# Calculated elastic constant C44 and mean nearest-neighbour distance across crystals that contain arsenic

The table below collects the calculated elastic constant C44 and mean nearest-neighbour distance of 13 crystals that contain arsenic, obtained with PET-OMat-S in UPET.

| crystal | structure | C44 (GPa) | mean nearest-neighbour distance (Å) |
|---|---|---|---|
| WAsO4 | I4_1/a | 5.18 | 2.0638 |
| Li2Cd2AsN | R3m | 30.43 | 2.3694 |
| Ga5AsP4 | R3m | 42.19 | 2.3915 |
| Al4BSb2As3 | R3m | 28.52 | 2.4322 |
| MgSiAs2 | I-42d | 41.77 | 2.4488 |
| Al3SbAs2 | I-4m2 | 43.77 | 2.5331 |
| KIn2AsC | P4mm | 4.40 | 2.5505 |
| ScIn4SbAs5N | P3m1 | 13.34 | 2.5568 |
| ZrTiAs2 | P-6m2 | 106.43 | 2.6260 |
| In5As4P | R3m | 23.37 | 2.6488 |
| Li3As | Fm-3m | 54.61 | 2.6512 |
| LaZn2AlAs | P4/nmm | 27.50 | 2.6966 |
| Ba2NaLiAs2 | P-62m | 24.11 | 3.1126 |

At the top of the range in elastic constant C44 stands ZrTiAs2 with 106.43 GPa, while KIn2AsC, with 4.40 GPa, sits at the bottom. In this table the elastic constant C44 and the mean nearest-neighbour distance show no clear relation. Splitting the table, the 3 crystals that contain indium average 13.70 GPa in elastic constant C44, and the rest 40.45 GPa.

Whether every one of these crystals can be made is not something these calculations reveal, and some exist only on paper.